# The mean nearest-neighbour distances of crystals that contain tin

Calculations with PBEsol, carried out in VASP, provide the mean nearest-neighbour distances of the 10 crystals that contain tin listed in the table below. The mean atomic mass requires no calculation. It is obtained from the formula of each crystal.

```
crystal,mean nearest-neighbour distance (Å),mean atomic mass (u)
LiSnH3 (P4mm),2.02,25.7
Si2SnN4 (Pm),1.77,33.0
Ge3Sn3P2N6 (P-6),1.97,51.4
Ni8Cu2Ag2Sn3Sb (I4/mmm),2.56,80.6
Cs2SnBr3Cl3 (R-3m),2.78,81.2
Ge3SnSe4 (Cm),2.69,81.6
Ni7Pd2Sn3 (P3m1),2.51,81.7
Cu5AgSn2 (Pm),2.62,82.9
ZnIn2SnSb4 (Amm2),2.72,112.6
SnPbSe2 (P4/nmm),2.98,121.0
```

The largest mean nearest-neighbour distance in the table belongs to SnPbSe2, at 2.98 Å, while the smallest is that of Si2SnN4, at 1.77 Å. Crystals with a larger mean nearest-neighbour distance tend to have a higher mean atomic mass as well, although the relation is not strict. Compared with Cu5AgSn2, Cs2SnBr3Cl3 has the larger mean nearest-neighbour distance (2.78 Å against 2.62 Å) and nevertheless the lower mean atomic mass (81.2 u against 82.9 u), contrary to the tendency.